The following table presents calculated values of the maximum shift of a host atom, outward shift of the neighbours and density of states near the Fermi level for 7 platinum vacancies. The calculations were performed in VASP 6.6.1 with r2SCAN.

```
crystal   crystal structure                                                defect  max. shift of a host atom (Å)  mean outward shift of neighbours (Å)  DOS within 0.4 eV of the Fermi level (states/eV per atom)
Al2Pt          antifluorite                          Pt vacancy, cell of 23 atoms                           0.06                                 0.056                                                       0.37
PdPtSi                I-4m2                          Pt vacancy, cell of 23 atoms                           0.07                                 0.022                                                       0.39
PtSn              NiAs type                          Pt vacancy, cell of 31 atoms                           0.08                                -0.055                                                       0.36
PtRu                WC type                          Pt vacancy, cell of 35 atoms                           0.09                                -0.073                                                       1.34
TiPt                   Pmma                          Pt vacancy, cell of 31 atoms                           0.13                                -0.032                                                       0.89
LiCdPtSn              F-43m                          Pt vacancy, cell of 31 atoms                           0.15                                -0.084                                                       0.25
Ga3Pt5                 Cmmm  Pt vacancy (next to 6 Ga and 6 Pt), cell of 31 atoms                           0.16                                -0.058                                                       0.31
```

The outward shift of the neighbours ranges from -0.084 Å for the Pt vacancy in LiCdPtSn to 0.056 Å for the Pt vacancy in Al2Pt. As a general tendency, rather than a rule, the crystals with a larger maximum shift of a host atom are those with a smaller outward shift of the neighbours. The tendency does not hold for the Pt vacancy in TiPt and the Pt vacancy in PtSn. The maximum shift of a host atom is 0.13 Å for the Pt vacancy in TiPt and 0.08 Å for the Pt vacancy in PtSn, but the outward shift of the neighbours of the Pt vacancy in TiPt, -0.032 Å, is larger than the -0.055 Å of the Pt vacancy in PtSn.